**Band gaps for a set of crystals of space group P4/mmm that contain oxygen**

The entries in the table are the band gaps of 7 crystals of space group P4/mmm that contain oxygen, computed with MS2 in VASP. The crystal structures used here had been relaxed beforehand with PBEsol. The column with the mean atomic mass is taken from the formula of each crystal rather than computed.

| crystal | band gap (eV) | mean atomic mass (u) |
|---|---|---|
| KLaHf2O6 | 3.695 | 63.10 |
| ZrHfO4 | 3.678 | 55.62 |
| KYHf2O6 | 3.353 | 58.10 |
| KScHf2O6 | 2.145 | 53.70 |
| HfSnO4 | 1.072 | 60.20 |
| Sr4Fe3MoO12 | 0.000 | 40.30 |
| ReMoO6 | 0.000 | 47.27 |

As a rule, though not always, a crystal with a larger band gap also has a higher mean atomic mass. ZrHfO4 and HfSnO4 show that the rule can fail. The band gap is larger for ZrHfO4 (3.678 eV) than for HfSnO4 (1.072 eV), whereas the mean atomic mass is lower for ZrHfO4 (55.62 u) than for HfSnO4 (60.20 u). Averaged over the 3 crystals that contain potassium, the band gap is 3.064 eV. For the remaining crystals the mean is 1.188 eV.